### A table of band gap, maximum zone-centre phonon frequency without LO shift and minimum optical phonon frequency for crystals of space group R32

Here we summarize PBEsol calculations in VASP of the band gap, maximum zone-centre phonon frequency without LO shift and minimum optical phonon frequency for 12 crystals of space group R32.

```json
[
  {"crystal": "TaNb2N3", "band gap (eV)": 0.0, "max. phonon at Γ, no LO shift (cm⁻¹)": 574.99, "min. optical phonon at Γ (cm⁻¹)": 247.0},
  {"crystal": "MgSiO3", "band gap (eV)": 5.0, "max. phonon at Γ, no LO shift (cm⁻¹)": 816.51, "min. optical phonon at Γ (cm⁻¹)": 220.5},
  {"crystal": "MgGeO3", "band gap (eV)": 3.0, "max. phonon at Γ, no LO shift (cm⁻¹)": 705.41, "min. optical phonon at Γ (cm⁻¹)": 210.1},
  {"crystal": "Ni3S2", "band gap (eV)": 0.0, "max. phonon at Γ, no LO shift (cm⁻¹)": 368.00, "min. optical phonon at Γ (cm⁻¹)": 193.8},
  {"crystal": "Al5Mo", "band gap (eV)": 0.0, "max. phonon at Γ, no LO shift (cm⁻¹)": 405.39, "min. optical phonon at Γ (cm⁻¹)": 168.4},
  {"crystal": "ScInO3", "band gap (eV)": 2.8, "max. phonon at Γ, no LO shift (cm⁻¹)": 610.91, "min. optical phonon at Γ (cm⁻¹)": 156.1},
  {"crystal": "Nb3W5", "band gap (eV)": 0.0, "max. phonon at Γ, no LO shift (cm⁻¹)": 277.84, "min. optical phonon at Γ (cm⁻¹)": 106.0},
  {"crystal": "AlGaS3", "band gap (eV)": 1.3, "max. phonon at Γ, no LO shift (cm⁻¹)": 394.55, "min. optical phonon at Γ (cm⁻¹)": 99.7},
  {"crystal": "CdSnS3", "band gap (eV)": 0.0, "max. phonon at Γ, no LO shift (cm⁻¹)": 326.40, "min. optical phonon at Γ (cm⁻¹)": 47.1},
  {"crystal": "KMg2BO3F2", "band gap (eV)": 4.4, "max. phonon at Γ, no LO shift (cm⁻¹)": 1272.58, "min. optical phonon at Γ (cm⁻¹)": -39.7},
  {"crystal": "YAl2InO6", "band gap (eV)": 2.3, "max. phonon at Γ, no LO shift (cm⁻¹)": 741.90, "min. optical phonon at Γ (cm⁻¹)": -99.0},
  {"crystal": "KLiNb2O6", "band gap (eV)": 1.9, "max. phonon at Γ, no LO shift (cm⁻¹)": 891.52, "min. optical phonon at Γ (cm⁻¹)": -187.3}
]
```

The 3 crystals that contain magnesium have a mean band gap of 4.1 eV, and the others one of 0.9 eV. As a rule, the maximum zone-centre phonon frequency without LO shift is higher where the band gap is larger, with some exceptions. The trend does not hold for MgGeO3 and KLiNb2O6. With 3.0 eV against 1.9 eV, MgGeO3 has the larger band gap, and still its maximum zone-centre phonon frequency without LO shift, at 705.41 cm⁻¹, is lower than that of KLiNb2O6, at 891.52 cm⁻¹. Band gaps from PBEsol are usually on the small side compared with measured values. Negative values in the frequency table below are how imaginary phonon frequencies are listed. Where one appears, the structure is not stable as given.